## Table of distance to the site's neighbours, change in volume per atom and gap between filled and empty levels for selenium-doped crystals

The table lists 10 selenium-doped crystals together with their distance to the site's neighbours, change in volume per atom and gap between filled and empty levels, as calculated with PBEsol in GPAW.

| crystal | crystal structure | defect | mean distance to neighbours (Å) | change in volume (%) | gap between filled and empty levels (eV) |
|---|---|---|---|---|---|
| Ge3N4 | P6_3/m | Se-doped, cell of 28 atoms | 2.354 | 6.3 | 0.0 |
| Ba2BrClF2 | P4mm | Se-doped, cell of 24 atoms | 3.339 | 1.3 | 0.2 |
| In4As3P | R3m | Se-doped, cell of 32 atoms | 2.731 | 1.1 | 0.0 |
| Sr3P4 | Fdd2 | Se-doped, cell of 28 atoms | 2.603 | 1.1 | 0.0 |
| CdGeAs2 | I-42d | Se-doped, cell of 32 atoms | 2.635 | 1.0 | 0.0 |
| PbSnS2 | R-3m | Se-doped, cell of 28 atoms | 2.969 | 0.9 | 0.1 |
| MgIn2S4 | spinel | Se-doped, cell of 28 atoms | 2.663 | 0.9 | 1.6 |
| SnS2 | Fd-3m | Se-doped, cell of 24 atoms | 2.684 | 0.9 | 0.9 |
| GeTe | R3m | Se-doped, cell of 32 atoms | 2.901 | -0.8 | 0.4 |
| ZnCdTe2 | P3m1 | Se-doped, cell of 36 atoms | 2.591 | -1.1 | 0.8 |

Where the change in volume per atom is larger, the gap between filled and empty levels is usually smaller. A case that breaks the pattern is Se-doped Ba2BrClF2 next to Se-doped CdGeAs2. Its change in volume per atom is larger, 1.3 % compared with 1.0 %, and still its gap between filled and empty levels is larger, 0.2 eV compared with 0.0 eV.